**Mean nearest-neighbour distance, band gap and density of crystals that contain potassium**

Listed here are 7 crystals that contain potassium together with their mean nearest-neighbour distance, band gap and density. The values come from r2SCAN calculations run in VASP 6.6.1. The mean atomic mass comes from the formula of each crystal rather than from the calculations.

| crystal | mean nearest-neighbour distance (Å) | band gap (eV) | density (g/cm³) | mean atomic mass (u) |
|---|---|---|---|---|
| Rb2KScF6 (Fm-3m) | 2.30 | 7.4 | 3.330 | 37 |
| KCSN (Pbcm) | 1.74 | 4.5 | 1.932 | 24 |
| KCaI3 (P4/mbm) | 3.23 | 4.3 | 3.477 | 92 |
| K3NaTeSeO8 (P3m1) | 1.98 | 3.6 | 3.399 | 34 |
| K2SnBr6 (P4/mnc) | 2.81 | 2.0 | 3.754 | 75 |
| K2Bi4S7 (C2/c) | 2.65 | 1.6 | 4.961 | 88 |
| Cs2K3AgTeO2 (P-4m2) | 2.66 | 1.5 | 3.505 | 72 |

As a rule, the density is lower where the band gap is larger, though the trend is not strict. The trend does not hold for Rb2KScF6 and KCSN. Although Rb2KScF6 has a larger band gap (7.4 eV versus 4.5 eV), its density is higher, at 3.330 g/cm³ compared with 1.932 g/cm³. The band gap is largest for Rb2KScF6 and smallest for Cs2K3AgTeO2, with values of 7.4 eV and 1.5 eV.